Tabulated density, formation energy and mean nearest-neighbour distance of crystals that contain rhenium

For 13 crystals that contain rhenium, the density, formation energy and mean nearest-neighbour distance were calculated with rVV10 in the unnamed code. The values are collected in the following table.

```json
[
  {"crystal": "ReMoO6", "structure": "Amm2", "density (g/cm³)": 6.2, "formation energy (eV/atom)": -1.8906, "mean nearest-neighbour distance (Å)": 1.8162},
  {"crystal": "ReMoO6", "structure": "P2_1/m", "density (g/cm³)": 6.2, "formation energy (eV/atom)": -1.8714, "mean nearest-neighbour distance (Å)": 1.8112},
  {"crystal": "ReW2MoS8", "structure": "P3m1", "density (g/cm³)": 6.8, "formation energy (eV/atom)": -0.7769, "mean nearest-neighbour distance (Å)": 2.4355},
  {"crystal": "Re2Sn2Te7Se", "structure": "P3m1", "density (g/cm³)": 7.6, "formation energy (eV/atom)": 0.1599, "mean nearest-neighbour distance (Å)": 2.9184},
  {"crystal": "ReMoTe2S2", "structure": "P3m1", "density (g/cm³)": 7.6, "formation energy (eV/atom)": -0.2703, "mean nearest-neighbour distance (Å)": 2.5461},
  {"crystal": "ReMo3Te8", "structure": "Pmm2", "density (g/cm³)": 7.8, "formation energy (eV/atom)": -0.0734, "mean nearest-neighbour distance (Å)": 2.7475},
  {"crystal": "Re2Mo2Te7Se", "structure": "Pm", "density (g/cm³)": 8.2, "formation energy (eV/atom)": -0.0478, "mean nearest-neighbour distance (Å)": 2.7268},
  {"crystal": "Re2TeS3", "structure": "P3m1", "density (g/cm³)": 8.2, "formation energy (eV/atom)": -0.1898, "mean nearest-neighbour distance (Å)": 2.4797},
  {"crystal": "Re2WTe2Se2S2", "structure": "P3m1", "density (g/cm³)": 8.7, "formation energy (eV/atom)": -0.1578, "mean nearest-neighbour distance (Å)": 2.5802},
  {"crystal": "Re3WTe4S4", "structure": "P3m1", "density (g/cm³)": 8.7, "formation energy (eV/atom)": -0.1132, "mean nearest-neighbour distance (Å)": 2.6001},
  {"crystal": "Re2W2Se7S", "structure": "Pm", "density (g/cm³)": 8.8, "formation energy (eV/atom)": -0.3033, "mean nearest-neighbour distance (Å)": 2.5178},
  {"crystal": "ReW3Te4Se4", "structure": "P3m1", "density (g/cm³)": 9.0, "formation energy (eV/atom)": -0.0976, "mean nearest-neighbour distance (Å)": 2.6398},
  {"crystal": "ReBrN", "structure": "P-6m2", "density (g/cm³)": 10.4, "formation energy (eV/atom)": 0.4815, "mean nearest-neighbour distance (Å)": 2.3926}
]
```

For most pairs of crystals, the one with the higher formation energy also has the larger mean nearest-neighbour distance. The comparison of ReBrN with Re2WTe2Se2S2 departs from the trend: the formation energy is 0.4815 eV/atom for ReBrN and -0.1578 eV/atom for Re2WTe2Se2S2, but the mean nearest-neighbour distance is 2.3926 Å and 2.5802 Å, so ReBrN has the smaller value. Among these crystals, Re2Sn2Te7Se has the largest mean nearest-neighbour distance, at 2.9184 Å, and ReMoO6 (P2_1/m) the smallest, at 1.8112 Å.